Films with (010) faces: mean nearest-neighbour distance and work function

The following table contains calculated values: the mean nearest-neighbour distance and work function of 7 films with (010) faces, obtained with PBEsol in VASP.

| crystal | crystal structure | film | mean nearest-neighbour distance (Å) | work function (eV) |
|---|---|---|---|---|
| TiNi(010) | P2_1/m | 6.0 Å | 2.4405 | 4.280 |
| Al3Ni2Cu(010) | Cmmm | 12.3 Å | 2.4631 | 4.671 |
| TaNbAsP(010) | Pc | 14.3 Å | 2.5064 | 4.221 |
| IrBi2(010) | P2_1/c | 3.4 Å | 2.6139 | 4.363 |
| NbW(010) | Cmmm | 9.1 Å | 2.7154 | 4.700 |
| TiTaAl4(010) | Amm2 | 5.9 Å | 2.7387 | 4.362 |
| Mg2Bi(010) | Amm2 | 5.3 Å | 3.0170 | 3.256 |

Sorting the crystals by mean nearest-neighbour distance gives no recognizable order in the work function. The work function is largest for NbW(010), at 4.700 eV, and smallest for Mg2Bi(010), at 3.256 eV.